### Crystals of space group I-42d compared by formation energy and lattice parameter c

The table lists the formation energy and lattice parameter c of 13 crystals of space group I-42d, calculated with TM in VASP 6.6.1.

| crystal | formation energy (eV/atom) | c (Å) |
|---|---|---|
| CaSiAs2 | −0.600 | 7.8223 |
| GaAgTe2 | −0.176 | 11.9721 |
| InAuS2 | −0.221 | 11.4095 |
| ZnGeP2 | −0.155 | 10.6625 |
| GeS2 | −0.433 | 8.9927 |
| GaAuTe2 | −0.105 | 12.1169 |
| SrSiAs2 | −0.660 | 7.7455 |
| LiInS2 | −1.008 | 11.1670 |
| ZnGeAs2 | −0.099 | 11.1413 |
| MgSiAs2 | −0.300 | 10.5256 |
| InAgS2 | −0.400 | 11.1883 |
| SiS2 | −0.746 | 8.5624 |
| ZnGeSb2 | 0.075 | 12.0770 |

Of all the entries, GaAuTe2 has the largest lattice parameter c, at 12.1169 Å. The smallest is that of SrSiAs2, at 7.7455 Å. There is a general tendency for the formation energy to increase with the lattice parameter c. LiInS2 and GeS2 go against this: LiInS2 has the larger lattice parameter c (11.1670 Å against 8.9927 Å), yet its formation energy is lower (−1.008 eV/atom against −0.433 eV/atom). The tendency also fails for GaAgTe2 and ZnGeAs2. Although GaAgTe2 has the larger lattice parameter c of the two (11.9721 Å, against 11.1413 Å for ZnGeAs2), its formation energy is lower: −0.176 eV/atom as opposed to −0.099 eV/atom. LiInS2 and InAgS2 have nearly the same lattice parameter c (11.1670 Å and 11.1883 Å) but clearly different formation energies (−1.008 eV/atom and −0.400 eV/atom). The mean lattice parameter c is 8.6639 Å over the 4 crystals that contain silicon and 11.1919 Å over the remainder. In the series MgSiAs2 10.5256 Å, CaSiAs2 7.8223 Å, SrSiAs2 7.7455 Å, only one element changes, going down a group, and the lattice parameter c falls at each step.